**Exercise: effective hole mass, effective electron mass and formation energy across crystals of space group Cm**

Using VASP with PBE, effective hole mass, effective electron mass and formation energy were computed for 14 crystals of space group Cm, and these values make up the table below. Unlike the other columns, the mean atomic mass comes from the chemical formula, not from the calculations.

```
crystal,hole mass (mₑ),mean atomic mass (u),electron mass (mₑ),formation energy (eV/atom)
AlGa2SbAs2,0.1,73.0,0.029,-0.30
Al3GaIn2As6,0.1,69.2,0.043,-0.37
MnZn5Te4Se2,0.2,87.5,0.083,-0.48
Al3SbAs2,0.2,58.8,0.096,-0.35
Mg2Cd6Se5S3,0.3,75.9,0.114,-0.79
Mg4ZnCd3Se3S5,0.6,56.1,0.182,-1.00
Ga3AlN4,0.5,36.5,0.196,-0.70
ScAlIn2O6,3.3,39.8,0.308,-2.32
HfTiSi8C10,0.8,28.6,0.385,-0.17
CdSn5O6,1.4,66.8,0.568,-1.22
Sc2SiSnO7,2.1,31.7,0.649,-2.77
Na2LiC3N3O3,2.6,14.9,0.666,-1.00
BaSrHfTiO6,1.4,54.7,0.671,-3.25
Cs4Sb3P3,0.6,99.0,0.693,-0.41
```

At the top of the range stands HfTiSi8C10, with a formation energy of -0.17 eV/atom. At the bottom stands BaSrHfTiO6, with -3.25 eV/atom. Formation energy and effective hole mass tend to move in opposite directions here, a higher formation energy mostly coming with a smaller effective hole mass. HfTiSi8C10 runs against this trend. Its formation energy is higher than that of MnZn5Te4Se2 (-0.17 eV/atom against -0.48 eV/atom), yet its effective hole mass is larger (0.8 mₑ against 0.2 mₑ).